Table of formation energy, volume per atom and lattice parameter c: crystals of space group Ima2

The table collects calculated formation energy, volume per atom and lattice parameter c for 6 crystals of space group Ima2. The method was PBE+D3, and the program CP2K. Note the difference in kind: the mean atomic mass comes from the formula, not from the calculations.

| crystal | formation energy (eV/atom) | mean atomic mass (u) | volume per atom (Å³) | c (Å) |
|---|---|---|---|---|
| BaSrHgBi2 | -0.69 | 168.7 | 38.6 | 7.364 |
| MgSnSb2 | -0.08 | 96.6 | 27.6 | 8.425 |
| Sr2In2O5 | -2.15 | 53.9 | 16.2 | 5.922 |
| In2Pb2O5 | -1.27 | 80.4 | 16.9 | 6.004 |
| Ba2In2O5 | -2.10 | 64.9 | 17.8 | 6.049 |
| MgSnN2 | 0.06 | 42.8 | 17.2 | 5.712 |

There is a tendency for lattice parameter c and volume per atom to go together: a larger lattice parameter c generally comes with a larger volume per atom. Compare MgSnSb2 with BaSrHgBi2. The lattice parameter c of MgSnSb2 is 8.425 Å, that of BaSrHgBi2 7.364 Å, and yet the volume per atom of MgSnSb2 (27.6 Å³) is smaller than that of BaSrHgBi2 (38.6 Å³). If we separate the 3 crystals that contain indium from the rest, we find a mean volume per atom of 17.0 Å³ for them and of 27.8 Å³ for the others.